Calculated density of states near the Fermi level and lattice parameter c for crystals of space group P4/mmm that contain oxygen

Here we turn to 10 crystals of space group P4/mmm that contain oxygen. Their density of states near the Fermi level and lattice parameter c, as calculated with mBEEF in VASP 6.6.1, are listed in the table that follows. Unlike the other columns, the mean atomic mass is not calculated but simply read off from the formula. Calculations of this type leave open whether all the crystals listed can be made, and some of them have so far existed only on paper.

```
crystal,mean atomic mass (u),DOS within 0.2 eV of the Fermi level (states/eV per atom),c (Å)
Ba2TaFeO6,61,0.16,8.38
BaTa2PbO6,80,0.33,8.16
Sr2TaFeO6,51,0.15,8.13
TaFePb2O6,75,0.11,8.12
BaSrTa2O6,68,0.24,8.12
BaCaTa2O6,64,0.24,8.07
Ca2TaFeO6,41,0.13,8.00
LaYTi2O6,42,0.44,7.78
Al2SnPbO6,48,0.19,7.37
SrAl2SnO6,36,0.15,7.31
```

The lattice parameter c is largest for Ba2TaFeO6, where it reaches 8.38 Å, and smallest for SrAl2SnO6, where it comes to 7.31 Å. In most cases, a crystal with a larger lattice parameter c also has a higher mean atomic mass, though this should be read as a tendency rather than a strict rule. Looking closely, Ba2TaFeO6 and TaFePb2O6 do not fit the pattern. The lattice parameter c is 8.38 Å for Ba2TaFeO6 and 8.12 Å for TaFePb2O6, while the mean atomic mass is 61 u for Ba2TaFeO6 and 75 u for TaFePb2O6, so the mean atomic mass of Ba2TaFeO6 is lower. Another case of this kind is Sr2TaFeO6 set beside BaCaTa2O6: the lattice parameter c of Sr2TaFeO6 is larger (8.13 Å versus 8.07 Å), whereas its mean atomic mass is lower, 51 u against 64 u for BaCaTa2O6. Among the crystals, 7 contain tantalum. Their lattice parameter c averages 8.14 Å, and that of the others averages 7.49 Å.